The table lists the calculated electron affinity, ionisation energy and band gap of 8 films with (11-20) faces. All values were obtained with r2SCAN+D3(BJ)-ATM in the unnamed plane-wave code. All calculations start from structures relaxed earlier with r2SCAN.

```json
[
  {"crystal": "Zn4SeS3(11-20)", "crystal structure": "P3m1", "film": "9.6 Å", "electron affinity (eV)": 3.324, "ionisation energy (eV)": 6.2, "band gap (eV)": 2.9},
  {"crystal": "AlGa2AsP2(11-20)", "crystal structure": "P3m1", "film": "5.9 Å", "electron affinity (eV)": 4.939, "ionisation energy (eV)": 5.6, "band gap (eV)": 0.7},
  {"crystal": "GaInS3(11-20)", "crystal structure": "R3c", "film": "6.4 Å", "electron affinity (eV)": 4.896, "ionisation energy (eV)": 6.5, "band gap (eV)": 1.6},
  {"crystal": "ZnCdSe2(11-20)", "crystal structure": "P3m1", "film": "8.2 Å", "electron affinity (eV)": 3.881, "ionisation energy (eV)": 6.1, "band gap (eV)": 2.2},
  {"crystal": "AlGa4As5(11-20)", "crystal structure": "R3m", "film": "8.0 Å", "electron affinity (eV)": 3.965, "ionisation energy (eV)": 5.3, "band gap (eV)": 1.3},
  {"crystal": "Cd3Hg2Se2S3(11-20)", "crystal structure": "R3m", "film": "8.6 Å", "electron affinity (eV)": 4.464, "ionisation energy (eV)": 5.9, "band gap (eV)": 1.4},
  {"crystal": "TiO2(11-20)", "crystal structure": "P6_222", "film": "6.7 Å", "electron affinity (eV)": 4.003, "ionisation energy (eV)": 7.2, "band gap (eV)": 3.2},
  {"crystal": "LiNbO2(11-20)", "crystal structure": "P6_3/mmc", "film": "5.7 Å", "electron affinity (eV)": 2.579, "ionisation energy (eV)": 2.8, "band gap (eV)": 0.2}
]
```

The band gap ranges from 0.2 eV for LiNbO2(11-20) to 3.2 eV for TiO2(11-20). Across the table, the ionisation energy mostly increases with the band gap. Compared with GaInS3(11-20), Zn4SeS3(11-20) has a larger band gap (2.9 eV against 1.6 eV) but an ionisation energy that is lower (6.2 eV against 6.5 eV). This pair runs against the tendency.